# Calculated minimum direct gaps of crystals of space group C2/m

For a first look at crystals of space group C2/m, the table shows the minimum direct gaps of 15 of them, as calculated with WC in GPAW 26.7.0. Before these calculations, the crystal structures had been relaxed with a different method, PBEsol. The mean atomic mass is worked out from the formula, not from the calculations.

```
crystal	minimum direct gap (eV)	mean atomic mass (u)
NaLiAl2O4	5.566	18
GeSe4C	0.648	67
MgV2O6	2.694	25
TaAlO4	4.393	45
Cs2PbSe3	0.928	118
Mg4ZrTiO8	3.030	26
MgTa2O6	4.450	54
AlGaO3	3.495	29
YAl2InN4	2.002	39
ScAlO3	4.375	24
GaInS3	0.247	56
La4AlCuO8	0.240	55
ScAlCu2O4	2.058	33
ZrSi3O8	2.797	25
MgBi2O6	0.343	60
```

The minimum direct gap runs from 0.240 eV for La4AlCuO8 up to 5.566 eV for NaLiAl2O4. There is a tendency here: a larger minimum direct gap usually goes along with a lower mean atomic mass. Here is one case that does not fit: the minimum direct gap is 4.450 eV for MgTa2O6 and 2.694 eV for MgV2O6, while the mean atomic mass is 54 u for MgTa2O6 and 25 u for MgV2O6, so MgTa2O6 has the higher mean atomic mass of the two.

One caution: these calculations can't show whether every crystal here can be made. Some are only known on paper.